Here are the volume per atom and maximum atomic spin moment I got for 16 crystals that contain silver. All values were calculated in Quantum ESPRESSO with PBE.

| crystal | volume per atom (Å³) | max. spin moment of an atom (μB) |
|---|---|---|
| NiAg (R-3m) | 14.38 | 0.4 |
| Al6Co3AgRu2 (P-3m1) | 13.08 | 0.6 |
| Cs2TiAgF6 (Fm-3m) | 18.61 | 0.7 |
| NiAgF4 (Cmmm) | 13.55 | 1.0 |
| CoAgRu2 (Pmmm) | 14.17 | 1.2 |
| Al2Co2Ag (I4/mmm) | 13.61 | 1.4 |
| Co2Cu2Ag (R3m) | 12.84 | 1.8 |
| CoAg (CsCl type) | 14.48 | 1.8 |
| Co2AgIr (P3m1) | 13.69 | 1.9 |
| Co2NiAg (P4/mmm) | 12.64 | 1.9 |
| CoAg (P4/mmm) | 14.53 | 1.9 |
| Co7AgO8 (R-3m) | 9.72 | 2.4 |
| Rb2CrAgF6 (Fm-3m) | 16.85 | 2.4 |
| Mn9AgIr2N3 (P-3m1) | 12.19 | 2.7 |
| VAg3 (Cu3Au type) | 17.67 | 2.8 |
| Mn2Ag3Pd3 (I4mm) | 16.08 | 4.0 |

There was no clear trend between the volume per atom and the maximum atomic spin moment in this set. Taking only the 3 crystals that contain nickel, I got a mean maximum atomic spin moment of 1.1 μB. The others gave a mean of 2.0 μB.